**Calculated formation energies of crystals that contain aluminium**

I calculated the formation energies of 12 crystals that contain aluminium with PBE, using VASP 6.6.1, and collected the results in the table below. The mean atomic mass follows from the chemical formula alone, so it is not a computed result.

```
crystal        structure  formation energy (eV/atom)  mean atomic mass (u)
ScAlN2                C2                      -1.456                  25.0
YAlFe3Si        P6_3/mmc                      -0.408                  51.9
CaAlSiH             P3m1                      -0.396                  24.0
HfAl4C4            P-3m1                      -0.343                  37.2
TbAl10Ni2           Cmcm                      -0.334                  42.0
AlGa5P2N4           P3m1                      -0.329                  41.1
ScAl10Ni2           Cmcm                      -0.294                  33.2
Ti4AlMo2Sn          R-3m                      -0.287                  66.1
Al3BAs4            P-43m                      -0.238                  48.9
Ho5Al2Fe3          I2_13                      -0.159                 104.6
AlIn4Sb5            Imm2                      -0.127                 109.5
Al2Ga3In5Sb10         Pm                      -0.123                 102.7
```

Crystals with a higher formation energy mostly have a higher mean atomic mass as well. This does not hold for ScAl10Ni2 and YAlFe3Si: ScAl10Ni2 has the higher formation energy of the two, -0.294 eV/atom against -0.408 eV/atom, and still the lower mean atomic mass, 33.2 u against 51.9 u. In this table Al2Ga3In5Sb10 reaches the highest formation energy, -0.123 eV/atom, while ScAlN2 has the lowest formation energy, -1.456 eV/atom.